Listed in this table are 7 crystals that contain niobium, together with their maximum zone-centre phonon frequency without LO shift and minimum optical phonon frequency. All values were calculated with PET-OMat-S using UPET.

| crystal | structure | max. phonon at Γ, no LO shift (cm⁻¹) | min. optical phonon at Γ (cm⁻¹) |
|---|---|---|---|
| ZrNb2Ru2N5 | Imm2 | 555.5 | -207 |
| TiNbCrN3 | Imm2 | 575.4 | -132 |
| TiTa2NbO8 | Pmmm | 725.5 | 52 |
| Hf4NbN5 | I4/mmm | 564.4 | 74 |
| TiNbSi2 | Pmm2 | 404.9 | 100 |
| Ta2NbC3 | P-62m | 769.2 | 117 |
| NbAl2 | fluorite | 277.8 | 240 |

The values of minimum optical phonon frequency lie between -207 cm⁻¹, found for ZrNb2Ru2N5, and 240 cm⁻¹, found for NbAl2. The values of the maximum zone-centre phonon frequency without LO shift and those of the minimum optical phonon frequency vary independently of one another, as far as this table shows. ZrNb2Ru2N5 and Hf4NbN5 have nearly the same maximum zone-centre phonon frequency without LO shift (555.5 cm⁻¹ and 564.4 cm⁻¹) but clearly different values of minimum optical phonon frequency (-207 cm⁻¹ and 74 cm⁻¹). By convention, an imaginary phonon frequency is reported in the table as a negative value. A structure that shows one is not stable in this form.